### Band gap, electron affinity and ionisation energy of films with (010) faces

The table lists the band gap, electron affinity and ionisation energy of 8 films with (010) faces, as calculated with PBE in CP2K 2026.2. The calculations were done on structures that had previously been relaxed with PBEsol.

```json
[
  {"crystal": "Al2GaSb3(010)", "crystal structure": "Cm", "film": "19.6 Å", "band gap (eV)": 0.57, "electron affinity (eV)": 4.069, "ionisation energy (eV)": 4.6},
  {"crystal": "Al5As3P2(010)", "crystal structure": "Cm", "film": "4.0 Å", "band gap (eV)": 2.06, "electron affinity (eV)": 3.683, "ionisation energy (eV)": 5.7},
  {"crystal": "Ta2O5(010)", "crystal structure": "Pmmn", "film": "19.5 Å", "band gap (eV)": 0.98, "electron affinity (eV)": 4.592, "ionisation energy (eV)": 5.6},
  {"crystal": "AlGa2As3(010)", "crystal structure": "Imm2", "film": "18.1 Å", "band gap (eV)": 0.87, "electron affinity (eV)": 4.175, "ionisation energy (eV)": 5.0},
  {"crystal": "MgZnO2(010)", "crystal structure": "Cm", "film": "8.2 Å", "band gap (eV)": 2.13, "electron affinity (eV)": 3.546, "ionisation energy (eV)": 5.7},
  {"crystal": "MnCd2S3(010)", "crystal structure": "Imm2", "film": "18.1 Å", "band gap (eV)": 0.79, "electron affinity (eV)": 4.353, "ionisation energy (eV)": 5.1},
  {"crystal": "CaH2(010)", "crystal structure": "Pnma", "film": "5.3 Å", "band gap (eV)": 3.32, "electron affinity (eV)": 1.022, "ionisation energy (eV)": 4.3},
  {"crystal": "BaTiAg2Se4(010)", "crystal structure": "I222", "film": "3.7 Å", "band gap (eV)": 1.47, "electron affinity (eV)": 4.152, "ionisation energy (eV)": 5.6}
]
```

Among the listed crystals, the electron affinity is largest for Ta2O5(010), at 4.592 eV, and smallest for CaH2(010), at 1.022 eV. Band gap and electron affinity tend to run in opposite directions: where the band gap is larger, the electron affinity is mostly smaller. An exception is found for Ta2O5(010) and Al2GaSb3(010): the band gap of Ta2O5(010) is larger (0.98 eV against 0.57 eV), yet its electron affinity is larger (4.592 eV against 4.069 eV).